**Table of elastic constant C44, transverse speed of sound, volume per atom and elastic constant C13 for crystals of space group P-6m2**

The table listed the elastic constant C44, transverse speed of sound, volume per atom and elastic constant C13 of 11 crystals of space group P-6m2, calculated with r2SCAN in the unnamed plane-wave code.

```
crystal    C44 (GPa)  transverse speed of sound (km/s)  volume per atom (Å³)  C13 (GPa)
NbCo6W           128                              3.56                 11.42     166.87
NbCo6Mo          124                              3.77                 11.40     161.98
TaW2C3           222                              3.98                 10.74     159.20
HfNb3N4          171                              4.48                 10.87     152.09
Mo2SbP           148                              3.51                 16.83     148.23
TiTaCo6          115                              3.46                 11.42     146.52
Mo2SbAs          142                              3.28                 17.84     139.09
Cu3Pd3Sn2         49                              2.10                 15.16     111.45
TiNb2CN2         106                              4.75                 10.72     107.45
Cr3Ge2            63                              3.20                 13.68      99.63
K2ZnCdP2          17                              2.72                 26.15      10.85
```

The table showed a tendency for crystals of larger volume per atom to have a lower transverse speed of sound. An exception was Mo2SbP: its volume per atom of 16.83 Å³ was larger than the 13.68 Å³ of Cr3Ge2, yet its transverse speed of sound, 3.51 km/s, was higher than that of Cr3Ge2, 3.20 km/s. Taken separately, the 4 crystals that contain niobium averaged 11.10 Å³ in volume per atom, while the others averaged 15.97 Å³.